Crystals of space group Fm-3m that contain oxygen: lattice parameter a, formation energy and density

Listed here are 14 crystals of space group Fm-3m that contain oxygen with their lattice parameter a, formation energy and density. The values come from calculations with SevenNet-0+D3(BJ), run in SevenNet. Being fixed by the formula, the mean atomic mass is listed for reference and was not calculated.

| crystal | a (Å) | mean atomic mass (u) | formation energy (eV/atom) | density (g/cm³) |
|---|---|---|---|---|
| Sr2TaAlO6 | 7.811 | 47.92 | -3.207 | 6.7 |
| Sr2TaInO6 | 8.213 | 56.70 | -2.768 | 6.8 |
| Ba2TaBiO6 | 8.642 | 76.06 | -2.653 | 7.8 |
| K2TaNbO6 | 8.043 | 44.80 | -2.652 | 5.7 |
| Sr2ZrSnO6 | 8.259 | 48.12 | -2.855 | 5.7 |
| Ba2TaAlO6 | 8.007 | 57.86 | -3.129 | 7.5 |
| Sr2TiSnO6 | 8.006 | 43.78 | -2.817 | 5.7 |
| Sr2ZrPbO6 | 8.429 | 56.97 | -2.529 | 6.3 |
| Ba2TiSnO6 | 8.166 | 53.72 | -2.799 | 6.6 |
| NaScTi2O6 | 7.634 | 25.97 | -2.795 | 3.9 |
| Ba2HfTiO6 | 8.181 | 59.70 | -3.365 | 7.2 |
| BaSrZr2O6 | 8.409 | 50.34 | -3.326 | 5.6 |
| Sr2ZrHfO6 | 8.295 | 54.09 | -3.397 | 6.3 |
| NaLaTi2O6 | 7.753 | 35.36 | -3.117 | 5.0 |

A larger lattice parameter a goes, on the whole, with a higher mean atomic mass. Sr2ZrSnO6 runs against this tendency: its lattice parameter a of 8.259 Å is larger than that of Ba2TaAlO6 (8.007 Å), yet its mean atomic mass, 48.12 u, is lower than the 57.86 u of Ba2TaAlO6. A further exception is BaSrZr2O6: its lattice parameter a of 8.409 Å is larger than the 8.181 Å of Ba2HfTiO6, yet its mean atomic mass of 50.34 u is lower than that of Ba2HfTiO6 (59.70 u). The lattice parameter a ranges from 7.634 Å for NaScTi2O6 to 8.642 Å for Ba2TaBiO6. The 4 crystals that contain zirconium have a mean lattice parameter a of 8.348 Å. The others average 8.046 Å.